**Crystals of space group R3m: minimum direct gap, formation energy, maximum zone-centre phonon frequency without LO shift and minimum optical phonon frequency**

We look at 6 crystals of space group R3m. The table gives their minimum direct gap, formation energy, maximum zone-centre phonon frequency without LO shift and minimum optical phonon frequency. The values were calculated in CP2K 2026.2 with PBE.

```
crystal   minimum direct gap (eV)  formation energy (eV/atom)  max. phonon at Γ, no LO shift (cm⁻¹)  min. optical phonon at Γ (cm⁻¹)
GaAlN2                      2.506                       -0.96                                 692.3                           185.93
Si6GeSn                     0.273                        0.09                                 468.6                            88.65
SiGe3                       0.195                        0.02                                 382.2                            68.72
AlBN2                       4.040                       -0.97                                1005.6                           305.75
LiGaS2                      1.592                       -0.88                                 429.7                           110.16
ZnSnTeSe                    0.284                       -0.43                                 213.6                            23.98
```

The formation energy ranges from -0.97 eV/atom for AlBN2 to 0.09 eV/atom for Si6GeSn. There is a trend. A larger minimum direct gap tends to go with a lower formation energy. The trend fails for Si6GeSn and SiGe3. Their minimum direct gap values are 0.273 eV and 0.195 eV. Their formation energy values are 0.09 eV/atom and 0.02 eV/atom. The formation energy of Si6GeSn is higher, although its minimum direct gap is larger.